# Calculated mean nearest-neighbour distance, Grüneisen parameter and Young's modulus of crystals of space group I-42m

The following table gives calculated mean nearest-neighbour distance, Grüneisen parameter and Young's modulus for 10 crystals of space group I-42m. The calculations used PET-OMAD-S as implemented in UPET.

```
crystal      mean nearest-neighbour distance (Å)  Grüneisen parameter at 300 K  Young's modulus (GPa)
Hf4SiGe3S4                                  2.61                          1.59                 192.17
Na4MgZn3As4                                 2.73                          1.55                  54.48
Hf4Si3GeS4                                  2.58                          1.39                 210.56
ZnCu2GeTe4                                  2.56                          0.95                  58.07
Cu2ZnSnSe4                                  2.42                          0.88                  64.07
Cu2HgSiS4                                   2.23                          0.87                  74.45
Cu2HgSiTe4                                  2.59                          0.80                  51.33
ZnAg2SnS4                                   2.39                          0.55                  53.38
AlIn3As4                                    2.53                          0.51                  68.57
GaAl3As4                                    2.46                          0.48                  92.92
```

Knowing the Grüneisen parameter of one of these crystals gives little indication of its Young's modulus. Averaged over the 3 crystals that contain germanium, the Young's modulus is 153.60 GPa, compared with 65.60 GPa for the remaining entries. The Young's modulus ranges from 51.33 GPa for Cu2HgSiTe4 to 210.56 GPa for Hf4Si3GeS4.